I ran PBEsol calculations in VASP 6.6.1 for 9 crystals of space group R3, and the table gives their maximum atomic spin moment and mean nearest-neighbour distance.

| crystal | max. spin moment of an atom (μB) | mean nearest-neighbour distance (Å) |
|---|---|---|
| VCr2AlSe6 | 2.924 | 2.50 |
| MnBe3AgAu3 | 3.698 | 2.44 |
| ScFeBi2O6 | 3.938 | 2.06 |
| BaHfFe2O6 | 3.664 | 2.02 |
| TiCo2BiO6 | 2.326 | 1.96 |
| FeCoSb2O6 | 3.634 | 1.96 |
| Ti2CdNiO6 | 1.514 | 1.93 |
| TiAl2GaO6 | 0.848 | 1.90 |
| CdCuSiGeO6 | 0.598 | 1.87 |

- Of the crystals in the table, VCr2AlSe6 has the largest mean nearest-neighbour distance, at 2.50 Å, and CdCuSiGeO6 has the smallest mean nearest-neighbour distance, at 1.87 Å.
- Where the mean nearest-neighbour distance is larger, the maximum atomic spin moment is mostly larger too.
- The tendency does not hold for VCr2AlSe6 and ScFeBi2O6. With 2.50 Å against 2.06 Å, VCr2AlSe6 has the larger mean nearest-neighbour distance, but its maximum atomic spin moment, 2.924 μB, is smaller than that of ScFeBi2O6, 3.938 μB.